# Calculated volume per atom and effective electron mass of crystals of space group Imm2

Each row is one of 8 crystals of space group Imm2. The columns give the volume per atom and effective electron mass. These were calculated in VASP 6.6.1 with r2SCAN.

| crystal | volume per atom (Å³) | electron mass (mₑ) |
|---|---|---|
| SrCaZr2O6 | 13.6 | 0.74 |
| SnSiO4 | 21.2 | 0.71 |
| Mg2SiH2O5 | 11.5 | 0.47 |
| Y3AlInN5 | 13.2 | 0.36 |
| Mg5TeSeS3 | 25.2 | 0.28 |
| GaInTeS2 | 29.0 | 0.25 |
| AlIn4As4P | 26.7 | 0.05 |
| In5As3P2 | 27.4 | 0.03 |

The volume per atom ranges from 11.5 Å³ for Mg2SiH2O5 to 29.0 Å³ for GaInTeS2. Crystals with a larger effective electron mass mostly have a smaller volume per atom.

Compare SrCaZr2O6 and Mg2SiH2O5. SrCaZr2O6 has a larger effective electron mass, 0.74 mₑ against 0.47 mₑ. Yet its volume per atom is larger, 13.6 Å³ against 11.5 Å³. Among the crystals, 3 contain oxygen. On average, their volume per atom is 15.4 Å³. The remaining crystals average 24.3 Å³.